## Debye temperature and band gap of crystals of space group P-42m that contain sulfur

For 7 crystals of space group P-42m that contain sulfur, Debye temperature and band gap were calculated with PBEsol, using GPAW 26.7.0. The table gives the results.

| crystal | elastic Debye temperature (K) | band gap (eV) |
|---|---|---|
| ZnIn2S4 | 267.7 | 1.45 |
| Li2VCuS4 | 225.5 | 1.21 |
| Zn4TeSeS2 | 288.2 | 1.07 |
| Cd4TeSe2S | 182.8 | 0.45 |
| Hg4TeSe2S | 141.4 | 0.00 |
| Cd4Te2SeS | 176.1 | 0.44 |
| Zn4Te2SeS | 257.8 | 0.91 |

The table shows a tendency: a higher Debye temperature goes mostly with a larger band gap. Zn4TeSeS2 and ZnIn2S4 go against this. Zn4TeSeS2 has the higher Debye temperature (288.2 K against 267.7 K), yet its band gap is smaller: 1.07 eV against 1.45 eV. Of all entries, Zn4TeSeS2 shows the highest Debye temperature (288.2 K) and Hg4TeSe2S the lowest (141.4 K). Of the crystals listed, 3 contain zinc. For them the Debye temperature averages 271.2 K. The remaining crystals average 181.4 K. Usually, PBEsol gives band gaps smaller than those measured.